### Results for crystals of space group P-6m2: volume per atom and density

Here we turn to 9 crystals of space group P-6m2. Their volume per atom and density, as listed in the table, come from calculations with PBE performed in the unnamed plane-wave code. Strictly speaking, the mean atomic mass is not an outcome of the calculations but a consequence of the composition given by the formula.

```json
[
  {"crystal": "RbGeBr2", "volume per atom (Å³)": 32.47, "density (g/cm³)": 4.1, "mean atomic mass (u)": 79},
  {"crystal": "NbMo2S6", "volume per atom (Å³)": 22.75, "density (g/cm³)": 3.9, "mean atomic mass (u)": 53},
  {"crystal": "Tl2SnH4", "volume per atom (Å³)": 19.89, "density (g/cm³)": 6.3, "mean atomic mass (u)": 76},
  {"crystal": "SiGe4", "volume per atom (Å³)": 18.47, "density (g/cm³)": 5.7, "mean atomic mass (u)": 64},
  {"crystal": "Au", "volume per atom (Å³)": 17.99, "density (g/cm³)": 18.2, "mean atomic mass (u)": 197},
  {"crystal": "Mg5ZrN2", "volume per atom (Å³)": 17.15, "density (g/cm³)": 2.9, "mean atomic mass (u)": 30},
  {"crystal": "Al2PO", "volume per atom (Å³)": 13.76, "density (g/cm³)": 3.0, "mean atomic mass (u)": 25},
  {"crystal": "B2C3", "volume per atom (Å³)": 11.96, "density (g/cm³)": 1.6, "mean atomic mass (u)": 12},
  {"crystal": "V2SiN2", "volume per atom (Å³)": 11.28, "density (g/cm³)": 4.7, "mean atomic mass (u)": 32}
]
```

The table shows a general tendency for the mean atomic mass to rise with the volume per atom, even if individual crystals depart from it. Counter to this trend, the volume per atom of NbMo2S6 (22.75 Å³) is larger than that of Au (17.99 Å³), and yet the mean atomic mass of NbMo2S6 (53 u) is lower than that of Au (197 u). The volume per atom ranges from 11.28 Å³ for V2SiN2 to 32.47 Å³ for RbGeBr2.

As a rule, PBE overestimates volumes slightly, so the calculated densities are slightly lower than measured.